**Calculated mean nearest-neighbour distance, formation energy and electron–phonon coupling constant of crystals that contain molybdenum**

Using ABINIT with PBEsol, I calculated the mean nearest-neighbour distance, formation energy and electron–phonon coupling constant of 15 crystals that contain molybdenum, and these are the values.

```json
[
  {"crystal": "TaMo (CsCl type)", "mean nearest-neighbour distance (Å)": 2.7673, "formation energy (eV/atom)": -0.189, "electron–phonon coupling λ": 0.25},
  {"crystal": "TaNbMo2 (Heusler)", "mean nearest-neighbour distance (Å)": 2.7677, "formation energy (eV/atom)": -0.158, "electron–phonon coupling λ": 0.27},
  {"crystal": "NbMo (CsCl type)", "mean nearest-neighbour distance (Å)": 2.7676, "formation energy (eV/atom)": -0.129, "electron–phonon coupling λ": 0.27},
  {"crystal": "Mo2AsP (P-6m2)", "mean nearest-neighbour distance (Å)": 2.4633, "formation energy (eV/atom)": -0.528, "electron–phonon coupling λ": 0.28},
  {"crystal": "HfMo2 (cubic Laves)", "mean nearest-neighbour distance (Å)": 2.8035, "formation energy (eV/atom)": -0.161, "electron–phonon coupling λ": 0.28},
  {"crystal": "NbWMo2 (Heusler)", "mean nearest-neighbour distance (Å)": 2.7426, "formation energy (eV/atom)": -0.110, "electron–phonon coupling λ": 0.28},
  {"crystal": "NbWMo2 (F-43m)", "mean nearest-neighbour distance (Å)": 2.7432, "formation energy (eV/atom)": -0.074, "electron–phonon coupling λ": 0.30},
  {"crystal": "W3Mo (Fm-3m)", "mean nearest-neighbour distance (Å)": 2.7273, "formation energy (eV/atom)": -0.007, "electron–phonon coupling λ": 0.31},
  {"crystal": "NbMo3 (Fm-3m)", "mean nearest-neighbour distance (Å)": 2.7387, "formation energy (eV/atom)": -0.090, "electron–phonon coupling λ": 0.31},
  {"crystal": "Mo2GeC (P-6m2)", "mean nearest-neighbour distance (Å)": 2.2970, "formation energy (eV/atom)": -0.070, "electron–phonon coupling λ": 0.34},
  {"crystal": "WMo (Fd-3m)", "mean nearest-neighbour distance (Å)": 2.7227, "formation energy (eV/atom)": -0.006, "electron–phonon coupling λ": 0.35},
  {"crystal": "WMo (CsCl type)", "mean nearest-neighbour distance (Å)": 2.7226, "formation energy (eV/atom)": -0.014, "electron–phonon coupling λ": 0.36},
  {"crystal": "Ti2AlMo (Heusler)", "mean nearest-neighbour distance (Å)": 2.7229, "formation energy (eV/atom)": -0.315, "electron–phonon coupling λ": 0.44},
  {"crystal": "Ti2RuMo (Heusler)", "mean nearest-neighbour distance (Å)": 2.6705, "formation energy (eV/atom)": -0.394, "electron–phonon coupling λ": 0.49},
  {"crystal": "ZrMoN2 (P-6m2)", "mean nearest-neighbour distance (Å)": 2.1784, "formation energy (eV/atom)": -1.073, "electron–phonon coupling λ": 0.81}
]
```

ZrMoN2 has the largest electron–phonon coupling constant in the table (0.81), and TaMo has the smallest electron–phonon coupling constant (0.25). The electron–phonon coupling constant and the mean nearest-neighbour distance tend to run against each other: a larger electron–phonon coupling constant mostly comes with a smaller mean nearest-neighbour distance. One exception is Ti2AlMo: its electron–phonon coupling constant is larger than that of Mo2AsP (0.44 against 0.28), yet its mean nearest-neighbour distance is larger (2.7229 Å against 2.4633 Å).